Density and mean nearest-neighbour distance for crystals of space group C2/c

For 11 crystals of space group C2/c, the table shows density and mean nearest-neighbour distance. These are results of GFN1-xTB calculations run in tblite 0.8.0. Mean atomic mass is not a calculated result. It follows from the formula.

| crystal | density (g/cm³) | mean atomic mass (u) | mean nearest-neighbour distance (Å) |
|---|---|---|---|
| SiSn | 4.6 | 73.40 | 2.483 |
| Si5Sn3 | 4.0 | 62.07 | 2.452 |
| SiGe | 3.6 | 50.36 | 2.446 |
| Si5Ge3 | 3.3 | 44.79 | 2.441 |
| Si2Ge | 3.1 | 42.93 | 2.433 |
| Ti3CN2 | 5.4 | 30.60 | 2.095 |
| Ru2O3 | 7.5 | 50.03 | 2.018 |
| TiGa2O5 | 5.6 | 33.41 | 1.886 |
| Si5C3 | 2.7 | 22.06 | 1.886 |
| CaGa4O7 | 4.5 | 35.91 | 1.869 |
| SiC | 2.9 | 20.05 | 1.817 |

The tendency is for the mean nearest-neighbour distance to be larger in crystals whose mean atomic mass is higher. One exception: Ru2O3 has a higher mean atomic mass than Si2Ge, 50.03 u against 42.93 u, but a smaller mean nearest-neighbour distance, 2.018 Å against 2.433 Å. The mean nearest-neighbour distance ranges from 1.817 Å for SiC to 2.483 Å for SiSn.